# Crystals of space group I4_1/a: minimum direct gaps

Here we list 9 crystals of space group I4_1/a together with their minimum direct gaps. The values are results of PBEsol calculations that we run in GPAW. We take the structures from an earlier relaxation with PBE. Unlike the other values, the mean atomic mass follows directly from the formula.

\begin{tabular}{lrr}
\hline
crystal & mean atomic mass (u) & minimum direct gap (eV) \\
\hline
KIO4 & 38 & 2.549 \\
CaSeO4 & 31 & 3.280 \\
CaMoO4 & 33 & 3.280 \\
TaAlO4 & 45 & 3.524 \\
CaWO4 & 48 & 3.957 \\
WPbO4 & 76 & 3.276 \\
HfGeO4 & 53 & 4.056 \\
ZrSiO4 & 31 & 4.202 \\
GeSnO4 & 43 & 0.891 \\
\hline
\end{tabular}

We find no clear link between minimum direct gap and mean atomic mass in these data. Compare CaMoO4 and WPbO4: almost equal in minimum direct gap (3.280 eV, 3.276 eV), they part clearly in mean atomic mass (33 u, 76 u).